Computed formation energy and degree of spin polarisation near the Fermi level for crystals of space group P4mm that contain oxygen

Using PBEsol in Quantum ESPRESSO, we calculated the formation energy and degree of spin polarisation near the Fermi level of 6 crystals of space group P4mm that contain oxygen, and the results are collected in the table below. The mean atomic mass is given by the formula of each crystal, not by the calculations.

```
crystal    formation energy (eV/atom)  degree of spin polarisation (%)  mean atomic mass (u)
VPbO3                           −1.93                              100                 61.23
BaYCuRuO5                       −2.00                                0                 52.32
ScFeO3                          −2.14                               10                 29.76
BaYFeCuO5                       −2.19                               11                 47.29
BaYMnCuO5                       −2.31                               69                 47.19
BaYCrCuO5                       −2.36                               79                 46.86
```

The degree of spin polarisation near the Fermi level and the mean atomic mass show no clear relation to each other here. VPbO3 has the highest degree of spin polarisation near the Fermi level in the table, 100 %, and BaYCuRuO5 the lowest degree of spin polarisation near the Fermi level, 0 %.